For 12 point defects in crystals that contain aluminium we calculated the distance to the site's neighbours, density of states near the Fermi level and change in volume per atom with PBEsol, using GPAW. The results are collected in the table below.

```
crystal      crystal structure                                                             defect  mean distance to neighbours (Å)  DOS within 0.4 eV of the Fermi level (states/eV per atom)  change in volume (%)
TiTaAl6                   Cmmm                                         Zr-doped, cell of 32 atoms                             2.86                                                      0.305                  1.21
YAl3                Cu3Au type                                                           12.5% Ca                             2.99                                                      0.315                  0.35
Al                    P6_3/mmc  B-doped, +2% biaxial strain in the (0001) plane, cell of 36 atoms                             2.95                                                      0.411                 -0.19
Al3InAs4                I4/mmm                                         Ge-doped, cell of 32 atoms                             2.68                                                      0.400                  0.27
Al3NiPtRh                 P4mm                                         Cd-doped, cell of 24 atoms                             2.86                                                      0.378                  1.78
Al2CS                      R3m                                                            14.3% P                             1.80                                                      0.180                  0.21
Al2FeIr                Heusler                                                             25% Zn                             2.54                                                      0.801                  0.53
Al4Ni3Pt                    R3                                                             25% Ga                             2.69                                                      0.268                  0.35
CaAl2              cubic Laves                                         Ga-doped, cell of 24 atoms                             2.82                                                      0.509                 -0.28
BaAl4                   I4/mmm                                         Rb-doped, cell of 25 atoms                             3.54                                                      0.280                  0.17
Ti3Nb3Al2C4               P3m1                                                             25% Hg                             3.06                                                      0.367                  1.51
AlGaAu                    R-3m                                         Cu-doped, cell of 24 atoms                             2.51                                                      0.282                 -1.72
```

The highest density of states near the Fermi level in the table is that of Al2FeIr with 25% Zn (0.801 states/eV per atom), and the lowest is that of Al2CS with 14.3% P (0.180 states/eV per atom). Within this set, the density of states near the Fermi level does not vary with the change in volume per atom in any systematic way.